### Crystals that contain yttrium: minimum direct gap and effective hole mass

For 8 crystals that contain yttrium I calculated the minimum direct gap and effective hole mass with revTPSS, using VASP 6.6.1, and collected the results below. Before these calculations, the structures had been relaxed with PBEsol.

| crystal | structure | minimum direct gap (eV) | hole mass (mₑ) |
|---|---|---|---|
| YSc2GaN4 | Cm | 0.677 | 0.603 |
| Y2GaInN4 | R3m | 1.239 | 0.629 |
| YAlGa2N4 | Pm | 1.786 | 1.742 |
| YAlN2 | C2/m | 1.933 | 0.940 |
| YAlGa2N4 | P-42m | 2.119 | 1.201 |
| LiYSe2 | R-3m | 2.725 | 0.609 |
| La3Y3TaNbO14 | P1 | 3.365 | 1.904 |
| Y3TaO7 | C222_1 | 3.904 | 1.843 |

Minimum direct gap and effective hole mass tend to move together here. The crystals with a larger minimum direct gap mostly show a larger effective hole mass. This does not hold for LiYSe2 and YAlGa2N4 (Pm), though: the minimum direct gap of LiYSe2 is larger (2.725 eV compared with 1.786 eV), yet its effective hole mass is smaller than that of YAlGa2N4 (Pm) (0.609 mₑ compared with 1.742 mₑ). The largest effective hole mass belongs to La3Y3TaNbO14 (1.904 mₑ), the smallest to YSc2GaN4 (0.603 mₑ).